# Minimum direct gaps across a set of crystals of space group P6_3mc

Using GPAW with SCAN, I calculated the minimum direct gaps of 8 crystals of space group P6_3mc, as listed below. The structures were not relaxed in these runs, as that had already been done with PBE+D3(BJ). The mean atomic mass was not a result of the calculations but followed from the formula.

| crystal | minimum direct gap (eV) | mean atomic mass (u) |
|---|---|---|
| HfSeS | 1.8 | 96.5 |
| MoTeS | 1.4 | 85.2 |
| GaSe | 1.2 | 74.3 |
| SnSeS | 1.2 | 76.6 |
| GaInSe2 | 0.7 | 85.6 |
| WTeS | 1.6 | 114.5 |
| HfS2 | 2.1 | 80.9 |
| SnS2 | 1.7 | 60.9 |

The smallest minimum direct gap belonged to GaInSe2 (0.7 eV) and the largest minimum direct gap to HfS2 (2.1 eV). The mean atomic mass did not follow the minimum direct gap in any clear way here. Averaged over the 4 crystals that contain selenium, the minimum direct gap was 1.2 eV. For the others the mean was 1.7 eV.